Computed maximum gap near the Fermi level, change in volume per atom, maximum atomic spin moment and distance to the site's neighbours of point defects in crystals that contain indium

This memo covers 7 point defects in crystals that contain indium. For each one the table gives maximum gap near the Fermi level, change in volume per atom, maximum atomic spin moment and distance to the site's neighbours, as calculated with r2SCAN+rVV10 in the unnamed code.

```
crystal     crystal structure                      defect  max. gap near the Fermi level (eV)  change in volume (%)  max. spin moment of an atom (μB)  mean distance to neighbours (Å)
InSe                 P6_3/mmc                    6.25% Re                                0.44                 -3.74                               2.4                           2.7881
TaInO4                   P2/c  Ge-doped, cell of 24 atoms                                2.48                 -1.42                               0.2                           2.0821
AlGa2In3N6               P3m1  Fe-doped, cell of 36 atoms                                0.38                  0.19                               3.6                           2.0066
ScInO3                    R3c  Ce-doped, cell of 40 atoms                                3.49                  1.38                               0.8                           2.3692
Ga2InP3                 I-4m2  Pb-doped, cell of 30 atoms                                0.96                  1.46                               0.1                           2.6700
InGaZnO4                  R3m  Hg-doped, cell of 28 atoms                                0.65                  3.50                               0.2                           2.1378
InCuO2                   R-3m   P-doped, cell of 28 atoms                                0.78                  4.46                               0.1                           2.0196
```

For change in volume per atom, the range runs from -3.74 % for InSe with 6.25% Re up to 4.46 % for P-doped InCuO2. In most cases a larger change in volume per atom goes along with a smaller maximum atomic spin moment. Compare Ce-doped ScInO3 with Ge-doped TaInO4: Ce-doped ScInO3 has the larger change in volume per atom, 1.38 % against -1.42 %, and still its maximum atomic spin moment is larger, 0.8 μB against 0.2 μB. Taking the 4 crystals that contain oxygen as one group, their mean change in volume per atom is 1.98 %, while the rest of the table averages -0.70 %.